We calculated the mean nearest-neighbour distance and density of 12 crystals that contain cobalt with MACE-MPA-0, using MACE, and collect the results in the table below. The column for the mean atomic mass contains values derived from the chemical formulae, not from the calculations.

```
crystal              mean nearest-neighbour distance (Å)  density (g/cm³)  mean atomic mass (u)
Al2CoIr (P4/mmm)                                    2.52             10.0                    76
Al4CoPtRu2 (P4/mmm)                                 2.56              8.8                    71
Co5Pd (P-3m1)                                       2.48              9.4                    67
BaCoSO (Cmcm)                                       2.30              5.1                    61
CoNi5 (C2/m)                                        2.48              8.9                    59
FeCo2Ni3 (C2/m)                                     2.47              8.7                    58
FeCo (WC type)                                      2.53              8.2                    57
CoCuRh4O8 (F-43m)                                   2.03              6.9                    47
Al2Fe2Co (C2/m)                                     2.45              6.1                    45
Ti4CoNi3Si4 (Pm)                                    2.40              5.6                    45
Co3NiRuSi10 (Imm2)                                  2.33              5.1                    41
TiCoF6 (Fm-3m)                                      1.91              3.0                    28
```

A larger mean nearest-neighbour distance is, for most of the crystals, accompanied by a higher density. This trend is not without exceptions. FeCo has a larger mean nearest-neighbour distance than Co5Pd (2.53 Å against 2.48 Å), yet its density is lower (8.2 g/cm³ against 9.4 g/cm³). Of all entries, the mean nearest-neighbour distance is largest for Al4CoPtRu2, at 2.56 Å, and smallest for TiCoF6, at 1.91 Å.